For 11 films that contain calcium, the mean nearest-neighbour distance and band gap were computed at the PBEsol level with SIESTA. The results are collected in the table.

| crystal | crystal structure | film | mean nearest-neighbour distance (Å) | band gap (eV) |
|---|---|---|---|---|
| CaSO4(110) | F-43m | 6.0 Å | 1.62 | 5.38 |
| SrCaLa2(11-20) | – | 8 Å, Ca at the surface | 3.63 | 0.00 |
| Ca2NCl(11-20) | P-3m1 | 7.2 Å | 2.36 | 1.33 |
| CaBr2(001) | rutile | 4.4 Å | 2.77 | 5.11 |
| Ca3Cd15Bi2(111) | – | 13 Å, Bi at the surface | 3.09 | 0.00 |
| CaF2(111) | fluorite | 12.5 Å | 2.34 | 7.13 |
| CaCo2SbAs(101) | – | 7 Å, Sb at the surface | 2.43 | 0.00 |
| Ca2Cu(010) | Pnma | 6.2 Å | 2.77 | 0.00 |
| CaCu2S2(11-20) | P-3m1 | 7.7 Å | 2.36 | 1.55 |
| Sr2Ca3(110) | – | 10 Å, Sr at the surface | 3.76 | 0.00 |
| CaNi2Si2(100) | I4/mmm | 5.9 Å | 2.38 | 0.00 |

Crystals with a larger band gap tend to have a smaller mean nearest-neighbour distance. This tendency is not followed by CaBr2(001) and CaNi2Si2(100). Although CaBr2(001) has the larger band gap (5.11 eV against 0.00 eV), its mean nearest-neighbour distance is larger (2.77 Å against 2.38 Å). The mean nearest-neighbour distance ranges from 1.62 Å for CaSO4(110) to 3.76 Å for Sr2Ca3(110).